**Point defects in crystals that contain aluminium: distance to the site's neighbours and change in volume per atom from calculation**

The values in the table are the distance to the site's neighbours and change in volume per atom of 13 point defects in crystals that contain aluminium, each calculated with SevenNet-l3i5 in SevenNet.

```
crystal      crystal structure                                                                defect  mean distance to neighbours (Å)  change in volume (%)
Ca4AlBi                   P4mm                                            Sr-doped, cell of 24 atoms                           3.5346                   1.0
Sc3Al                 P6_3/mmc                                                               8.33% Y                           3.1974                   2.4
Al4CuRh                   I422                                            Sn-doped, cell of 24 atoms                           3.0433                   2.1
AlGa2InSb4                  Pm                                                                25% Te                           2.8645                   2.5
Al13Os4                   C2/m                                            Fe-doped, cell of 34 atoms                           2.7003                  -1.2
YAlIr                     Imma                                                              8.33% Zn                           2.6994                   0.0
Al4In4SbAs7                 Pm                                             S-doped, cell of 32 atoms                           2.6296                  -0.3
AlInAsP                    R3m                                            Si-doped, cell of 32 atoms                           2.5397                   0.7
Al2InSb2As                P3m1                                            Si-doped, cell of 24 atoms                           2.5160                  -1.7
AlP                       Imm2     Si-doped, −1% biaxial strain in the (110) plane, cell of 32 atoms                           2.4275                   0.5
Al2PN                      R3m  Ge-doped, −1.5% biaxial strain in the (0001) plane, cell of 28 atoms                           2.4224                   2.0
AlN                  rock salt                                            Se-doped, cell of 32 atoms                           2.3129                   8.9
Cr2AlB2                   Cmmm                                                                 10% V                           2.2108                   0.6
```

Knowing the distance to the site's neighbours of a crystal here said little about its change in volume per atom. The distance to the site's neighbours ranged from 2.2108 Å for Cr2AlB2 with 10% V to 3.5346 Å for Sr-doped Ca4AlBi.